In the table that follows, 9 crystals of three elements are listed together with their net spin moment per atom and band gap. These values were not measured but calculated, with PBEsol in GPAW 26.7.0. All structures used here had first been relaxed with r2SCAN. The mean atomic mass was not a result of the calculations. It followed directly from the formula.

```
crystal                mean atomic mass (u)  net moment per atom (μB)  band gap (eV)
TiCuMo (half-Heusler)                    69                      0.81           0.00
Co3NiGe2 (Pm)                            63                      0.30           0.00
ZrFe6Ge6 (P6/mmm)                        66                      0.83           0.00
Mn2TeSe (P4/mmm)                         79                      0.00           0.22
RbVBr3 (P6_3/mmc)                        75                      0.60           0.37
Mg3CoF8 (C2/m)                           24                      0.25           0.49
MnCdSe2 (Cm)                             81                      0.00           0.76
RbFeF4 (P4/mmm)                          36                      0.00           1.04
Li6VCl8 (Fm-3m)                          25                      0.20           1.39
```

The net spin moment per atom and the band gap largely ran against each other: a larger net spin moment per atom usually came with a smaller band gap. This did not hold for Mg3CoF8 and Mn2TeSe. The net spin moment per atom of Mg3CoF8 was larger (0.25 μB against 0.00 μB), while its band gap was larger (0.49 eV against 0.22 eV).